Listed below are the band gaps of 10 crystals with the zinc-blende structure. The numbers come from calculations with PBEsol as the method and Elk 10.4.9 as the code. Lattice and atomic positions were taken from an earlier relaxation carried out with r2SCAN. The mean atomic mass is given for reference and is obtained from the formula alone.

```
crystal	band gap (eV)	mean atomic mass (u)
NbGe	0.0	82.8
InAs	0.0	94.9
TiGe	0.2	60.2
GaAs	0.4	72.3
CdTe	0.6	120.0
BAs	1.1	42.9
SiC	1.2	20.0
AlAs	1.3	51.0
ZnS	2.0	48.7
BeSe	2.5	44.0
```

Along BAs 1.1 eV, AlAs 1.3 eV, GaAs 0.4 eV, InAs 0.0 eV the band gap does not move in one direction throughout, although only one element changes down the group. In most pairs of crystals, the one with the larger band gap has the lower mean atomic mass. The band gap of CdTe is larger than that of NbGe, 0.6 eV compared with 0.0 eV, and still its mean atomic mass is higher: 120.0 u for CdTe, 82.8 u for NbGe.

It is usual for PBEsol to give band gaps below those found in measurements.